In this exercise we work with 16 crystals that contain vanadium, whose maximum atomic spin moments were computed at the r2SCAN level in VASP 6.6.1. All geometries come from an earlier relaxation with PBE+U. Only the mean atomic mass was obtained without calculation, simply from the formula.

```
crystal	max. spin moment of an atom (μB)	mean atomic mass (u)
Cs3LuV2O8 (P-3m1)	0.00	57
V2MnAg6F18 (P-1)	2.87	42
BaV2P2O8 (P-3)	2.63	33
V2MnFe2O8 (Cmce)	4.45	31
BaLi2V2O7 (Cmcm)	0.00	30
Li2V3InO8 (C2/m)	1.67	29
CaV3NiO8 (R-3m)	1.63	29
V3FeO6F2 (Amm2)	4.12	29
Ca3V2O7 (Cmc2_1)	0.90	28
VMn2P2O9 (I4cm)	4.55	26
LiV6O15F (Amm2)	0.00	25
VFeP2O8 (P2_1/m)	4.14	25
Li3V6O16 (Pm)	0.64	23
NaLi2VF8 (Cmcm)	0.00	20
Li6Ti2VF18 (P-3m1)	0.96	20
Li6VCuF12 (R-3)	1.05	19
```

The 3 crystals that contain iron have a mean maximum atomic spin moment of 4.24 μB. The others average 1.30 μB. Comparing mean atomic mass with maximum atomic spin moment row by row, no consistent pattern appears.